Computed formation energy and net spin moment per atom for crystals of space group Fd-3m that contain oxygen

I ran PBEsol calculations in Quantum ESPRESSO for 9 crystals of space group Fd-3m that contain oxygen, and the table below gives the formation energy and net spin moment per atom that came out of them. I included the mean atomic mass, though it comes from the formula alone and not from the calculations.

| crystal | formation energy (eV/atom) | net moment per atom (μB) | mean atomic mass (u) |
|---|---|---|---|
| RbRe2O6 | -1.718 | 0.2 | 61.5 |
| Hg2Re2O7 | -1.159 | 0.1 | 80.5 |
| Zn2Re2O7 | -1.338 | 0.1 | 55.9 |
| Mn3O4 | -1.604 | 0.4 | 32.7 |
| Mn2Re2O7 | -1.349 | 0.9 | 54.0 |
| Ta2Mn2O7 | -2.246 | 0.9 | 53.1 |
| RbFe2O6 | -1.122 | 0.8 | 32.6 |
| Cd2Re2O7 | -1.397 | 0.1 | 64.5 |
| Mg2Re2O7 | -1.845 | 0.3 | 48.5 |

Averaged over the 3 crystals that contain manganese, the net spin moment per atom is 0.7 μB, compared with 0.3 μB for the rest. The net spin moment per atom and the mean atomic mass broadly run against each other here, so that a larger net spin moment per atom usually comes with a lower mean atomic mass. Mn2Re2O7 and Mn3O4 go against the trend. With a net spin moment per atom of 0.9 μB, Mn2Re2O7 lies above Mn3O4 at 0.4 μB, while its mean atomic mass is higher, at 54.0 u against 32.7 u.